**Results for crystals that contain titanium: mean nearest-neighbour distance and density**

The following values are calculated, not measured: mean nearest-neighbour distance and density for 7 crystals that contain titanium, obtained with PET-MAD-S 1.6 in UPET 0.3.1. Note that the mean atomic mass column comes from the chemical formula, not from the calculations.

\begin{tabular}{lrrrr}
\hline
crystal & structure & mean nearest-neighbour distance (Å) & density (g/cm³) & mean atomic mass (u) \\
\hline
Ti2VMoSi8 & C222 & 2.4962 & 4.87 & 38.9 \\
Ti4AlInN2 & P-6m2 & 2.2898 & 5.44 & 45.2 \\
Ti6GaPb & P-6m2 & 2.8838 & 6.68 & 70.5 \\
HfTiO4 & P-42\_1m & 1.9724 & 7.01 & 48.4 \\
ZrTiPb2O6 & R3m & 2.0527 & 7.98 & 64.9 \\
TiAlWC & P6\_3mc & 2.2686 & 8.40 & 67.7 \\
HfTiC & Cmmm & 2.1742 & 9.06 & 79.5 \\
\hline
\end{tabular}

There is a general tendency for the mean atomic mass to be higher in crystals whose density is higher, with some departures. Compare ZrTiPb2O6 with Ti6GaPb. The density is 7.98 g/cm³ for ZrTiPb2O6 and 6.68 g/cm³ for Ti6GaPb, so it is higher for ZrTiPb2O6, yet the mean atomic mass of ZrTiPb2O6, 64.9 u, is lower than the 70.5 u of Ti6GaPb. Since density is the mean atomic mass divided by the volume per atom, Ti6GaPb can be less dense than ZrTiPb2O6 while having heavier atoms. This is the case here because each atom of Ti6GaPb occupies more volume, 17.5 Å³ compared with 13.5 Å³. The highest density in the table belongs to HfTiC (9.06 g/cm³), and the lowest to Ti2VMoSi8 (4.87 g/cm³).